Calculations with PBEsol in VASP supplied the band gap and effective hole mass shown here for 10 crystals that contain oxygen. Mean atomic mass is not a calculated result but follows from the chemical formula.

\begin{tabular}{lrrr}
\hline
crystal & band gap (eV) & hole mass (mₑ) & mean atomic mass (u) \\
\hline
HfTi3O8 (Amm2) & 2.9 & 1.49 & 38 \\
TiGe3O8 (C2/m) & 1.7 & 1.44 & 33 \\
Cs3RbO2 (Pn-3m) & 1.6 & 1.97 & 86 \\
Y2ZrPbO6 (R32) & 1.9 & 2.89 & 57 \\
TiMnAl2O6 (R3) & 0.8 & 3.40 & 25 \\
LiCuO (Cmme) & 1.0 & 0.75 & 29 \\
Ba2BiSbO6 (C2/m) & 1.7 & 0.83 & 70 \\
Al4Ag3AuO8 (Imm2) & 0.9 & 0.50 & 47 \\
Ba2CdHgO4 (Pmn2\_1) & 0.6 & 1.85 & 81 \\
SiGe3Sn4O16 (Immm) & 1.2 & 1.35 & 41 \\
\hline
\end{tabular}

Sorted by mean atomic mass, the crystals fall in no recognizable order of band gap. At 2.9 eV, the band gap of HfTi3O8 is the largest listed. Ba2CdHgO4 sits at the other end with 0.6 eV.